## Ionisation energy and minimum direct gap across films that contain lithium

Below are the ionisation energy and minimum direct gap of 9 films that contain lithium, each calculated with PBE using VASP. The crystal structures were relaxed beforehand with PBEsol.

| crystal | crystal structure | film | ionisation energy (eV) | minimum direct gap (eV) |
|---|---|---|---|---|
| RbNaLi2O2(100) | Pmn2_1 | 3.4 Å | 2.83 | 1.521 |
| LiNbO2(11-20) | P6_3/mmc | 7.2 Å | 3.00 | 0.352 |
| LiBeAs(100) | P4/nmm | 7.5 Å | 4.05 | 1.509 |
| Li3AuS2(010) | Ibam | 5.6 Å | 4.30 | 2.446 |
| LiAgSe(100) | P2_1 | 12.3 Å | 4.93 | 1.413 |
| NaLiS2(010) | C2/m | 4.6 Å | 5.19 | 2.131 |
| LiGaO2(11-20) | R-3m | 4.4 Å | 5.46 | 2.096 |
| Li2AlGaO4(010) | C2/m | 7.1 Å | 5.78 | 2.675 |
| LiAlO2(001) | P4_12_12 | 9.4 Å | 6.31 | 3.874 |

The minimum direct gap is largest for LiAlO2(001) and smallest for LiNbO2(11-20), at 3.874 eV and 0.352 eV respectively. I see a tendency for a higher ionisation energy to go with a larger minimum direct gap. It is not without exceptions. I note an exception in LiAgSe(100) and RbNaLi2O2(100). The ionisation energy is 4.93 eV for LiAgSe(100) and 2.83 eV for RbNaLi2O2(100), and the minimum direct gap is 1.413 eV and 1.521 eV, so the minimum direct gap of LiAgSe(100) is smaller.